The table that follows gathers 10 crystals of space group F-43m together with their formation energy, density and mean nearest-neighbour distance. The values are not measured but calculated, with vdW-DF-C09 as implemented in SIESTA 5.4.2. The column of mean atomic masses stands apart from the others: its values follow from the composition alone.

| crystal | formation energy (eV/atom) | mean atomic mass (u) | density (g/cm³) | mean nearest-neighbour distance (Å) |
|---|---|---|---|---|
| Co5CuS8 | −0.672 | 44 | 5.1 | 2.185 |
| Li2InAg | −0.272 | 59 | 5.7 | 2.818 |
| MnAlCoSi | −0.463 | 42 | 6.3 | 2.432 |
| CaZrSnPbO6 | −2.493 | 55 | 6.6 | 2.221 |
| CaTiSnPbO6 | −2.447 | 51 | 6.7 | 2.127 |
| Co5CuTe8 | 0.009 | 99 | 7.7 | 2.485 |
| CaHfSnPbO6 | −2.525 | 64 | 7.8 | 2.213 |
| InCd2Ag | 0.061 | 112 | 9.1 | 2.981 |
| InCu2Ag | 0.088 | 87 | 9.6 | 2.702 |
| YHfNi4 | −0.431 | 84 | 10.0 | 2.581 |

Looking down the table, I see that the crystals with a larger mean nearest-neighbour distance mostly show a higher formation energy too. I note an exception in CaZrSnPbO6 and Co5CuS8. Although CaZrSnPbO6 has a larger mean nearest-neighbour distance (2.221 Å) than Co5CuS8 (2.185 Å), its formation energy of −2.493 eV/atom is lower than the −0.672 eV/atom found for Co5CuS8. Similar mean nearest-neighbour distances do not imply similar formation energies, as Co5CuS8 and CaHfSnPbO6 show: 2.185 Å and 2.213 Å in mean nearest-neighbour distance, but −0.672 eV/atom and −2.525 eV/atom in formation energy. A steady fall of the formation energy appears in the series CaTiSnPbO6 −2.447 eV/atom, CaZrSnPbO6 −2.493 eV/atom, CaHfSnPbO6 −2.525 eV/atom, in which only one element changes, moving down a group.